# Lattice parameter a and elastic constant C44 of crystals of space group P-62m that contain germanium

Below are 8 crystals of space group P-62m that contain germanium. For each one the lattice parameter a and elastic constant C44 were calculated with SevenNet-l3i5, using SevenNet 0.13.0.

| crystal | a (Å) | C44 (GPa) |
|---|---|---|
| Zr6NiGe2 | 7.60 | 46 |
| PdPtGe | 6.59 | 21 |
| FeRhGe | 6.52 | 58 |
| PdIrGe | 6.45 | 36 |
| NiPdGe | 6.32 | 48 |
| Ta3Co3SiGe2 | 6.23 | 92 |
| CoPdGe | 6.17 | 52 |
| Ti3Co3Si2Ge | 6.01 | 83 |

Of all the crystals, Zr6NiGe2 has the largest lattice parameter a. It is 7.60 Å. At the other end stands Ti3Co3Si2Ge, with 6.01 Å. As a rule, the elastic constant C44 is lower in the crystals whose lattice parameter a is larger. The rule is not strict. The trend has exceptions. One is FeRhGe. Its lattice parameter a is 6.52 Å, above the 6.32 Å of NiPdGe. But its elastic constant C44, 58 GPa, is higher than the 48 GPa of NiPdGe. Take the 3 crystals that contain cobalt. Their lattice parameter a is 6.14 Å on average. The remaining crystals average 6.70 Å. The lattice parameter a of Ta3Co3SiGe2 is 6.23 Å, close to the 6.17 Å of CoPdGe. The elastic constant C44, however, is 92 GPa for Ta3Co3SiGe2 and 52 GPa for CoPdGe.